## Results for crystals that contain strontium: band gap, density, formation energy and mean nearest-neighbour distance

For 9 crystals that contain strontium, the band gap, density, formation energy and mean nearest-neighbour distance were calculated with PBEsol in VASP and are given below.

| crystal | band gap (eV) | density (g/cm³) | formation energy (eV/atom) | mean nearest-neighbour distance (Å) |
|---|---|---|---|---|
| SrHfCu10 (P6/mmm) | 0.00 | 8.77 | 0.0053 | 2.516 |
| SrHfBr2 (P-3m1) | 0.00 | 7.50 | -0.8109 | 2.920 |
| SrZrNbPbO6 (I-4) | 0.00 | 7.11 | -2.7426 | 2.147 |
| SrRh2P2 (I4/mmm) | 0.00 | 6.62 | -0.9922 | 2.514 |
| Sr2ZrPbO6 (Amm2) | 0.88 | 6.43 | -2.5410 | 2.169 |
| BaSrFeCuO6 (F-43m) | 0.00 | 6.28 | -1.7405 | 2.062 |
| Sr3Zn6Sb5As (P31m) | 0.00 | 5.77 | -0.4890 | 2.735 |
| BaSr2CaZr4O12 (Imm2) | 3.45 | 5.29 | -3.3564 | 2.144 |
| Ba3SrS6 (Imm2) | 1.26 | 4.32 | -1.7016 | 2.642 |

Across the table, the band gap largely falls as the density rises. The trend does not hold for Sr2ZrPbO6 compared with Sr3Zn6Sb5As. With a density of 6.43 g/cm³ against 5.77 g/cm³, Sr2ZrPbO6 still has the larger band gap, 0.88 eV against 0.00 eV.

Whether every crystal here can be synthesised is not established by the calculations, and some are purely hypothetical.